Calculations with PBEsol in the unnamed plane-wave code give the maximum shift of a host atom and maximum gap near the Fermi level of the 7 point defects in crystals that contain strontium listed here.

```
crystal    crystal structure                               defect  max. shift of a host atom (Å)  max. gap near the Fermi level (eV)
SrZnCdAs2               P3m1  As-on-Cd antisite, cell of 45 atoms                           0.07                                0.24
SrCaTi2O6              I-42m         Ca vacancy, cell of 39 atoms                           0.23                                2.21
SrAu2O4               I4_1/a         Au vacancy, cell of 27 atoms                           0.27                                1.26
Sr3P2                  P-3m1     H interstitial, cell of 31 atoms                           0.32                                0.71
Sr4SnO6                 R-3c    Sr interstitial, cell of 45 atoms                           1.14                                1.58
SrLu2O4                 Cmcm    Kr interstitial, cell of 29 atoms                           1.88                                2.12
BaSrCd4P4               C2/m    Ba interstitial, cell of 31 atoms                           3.56                                0.77
```

The maximum shift of a host atom ranges from 0.07 Å for the As-on-Cd antisite in SrZnCdAs2 to 3.56 Å for the Ba interstitial in BaSrCd4P4. Knowing the maximum gap near the Fermi level of a crystal in this table says little about its maximum shift of a host atom.